Calculations with PBEsol in VASP 6.6.1 gave density, lattice parameter a and lattice parameter b for 16 crystals of space group Aem2 that contain selenium. The results are listed below. No calculation is needed for the mean atomic mass. The formula gives it.

```
crystal       mean atomic mass (u)  density (g/cm³)   a (Å)  b (Å)
CaZnSnSe4                    77.15              4.7  10.003   8.39
Hg4Te2SeS                   146.07              7.9   8.872   8.85
Ag2HgGeTe3Se                118.84              6.6   8.772   8.86
MgCdSe2                      73.66              4.5   8.488   8.50
AlInAg2Se4                   84.18              5.4   8.440   8.46
CdAg2SiSe4                   84.01              5.6   8.395   8.40
ZnCd2HgSe2S2                 89.11              5.9   8.316   8.21
CdCu2SnSe4                   84.26              5.8   8.231   8.21
CuAgHgGeSe4                  95.06              6.5   8.230   8.38
MgAg2GeSe4                   78.57              5.1   8.227   8.37
CuAg2AsSe4                   83.76              5.9   8.173   8.82
MgZnSnSe4                    74.90              4.7   8.162   8.11
GaInHgSe4                   100.15              6.3   8.071   7.99
ZnIn2Se4                     87.27              5.5   8.034   8.04
ZrZnCu2Se4                   74.95              5.5   7.887   8.02
MgSnSeC                      58.50              4.7   7.617   7.53
```

- CaZnSnSe4 has the largest lattice parameter a in the table, 10.003 Å. The smallest lattice parameter a belongs to MgSnSeC, with 7.617 Å.
- Where the lattice parameter a is larger, the lattice parameter b is mostly larger too.
- CaZnSnSe4 does not follow this. Its lattice parameter a is larger than that of CuAg2AsSe4, 10.003 Å against 8.173 Å. Yet its lattice parameter b is smaller: 8.39 Å against 8.82 Å.